For 12 crystals that contain zirconium, volume per atom and maximum zone-centre phonon frequency without LO shift were calculated with MACE-MPA-0 using MACE 0.3.16. The results are tabulated below. The mean atomic mass is not a calculated result but follows from the formula.

```
crystal            volume per atom (Å³)  max. phonon at Γ, no LO shift (cm⁻¹)  mean atomic mass (u)
ZrPbSe3 (P4mm)                    31.80                                 291.6                107.07
Zr2AuRhSn2 (R3m)                  22.26                                 189.2                119.96
CaZrP2 (R-3m)                     21.32                                 312.7                 48.31
ZrAg2WS6 (R3)                     20.66                                 413.2                 68.32
ZrNbSi8Ge2 (Amm2)                 17.00                                 335.1                 46.17
ZrHfNb2Si4 (Pmm2)                 16.75                                 366.5                 70.98
Zr3MoN2 (Imm2)                    15.27                                 470.6                 66.27
Zr2WMoSi8 (C222)                  14.99                                 371.0                 57.24
ZrGeC2 (R3m)                      14.41                                 582.3                 46.97
Zr2Mo2CN (I-4m2)                  14.08                                 593.2                 66.73
ZrTi5C2N2 (C2)                    12.16                                 592.2                 38.26
ZrWN2 (P-6)                       11.63                                 469.7                 75.77
```

ZrPbSe3 has the largest volume per atom in the table, 31.80 Å³. The smallest volume per atom, 11.63 Å³, belongs to ZrWN2. In most cases, the maximum zone-centre phonon frequency without LO shift decreases as the volume per atom increases. One exception is ZrAg2WS6 compared with ZrHfNb2Si4: its volume per atom is larger (20.66 Å³ against 16.75 Å³), but its maximum zone-centre phonon frequency without LO shift is higher (413.2 cm⁻¹ against 366.5 cm⁻¹).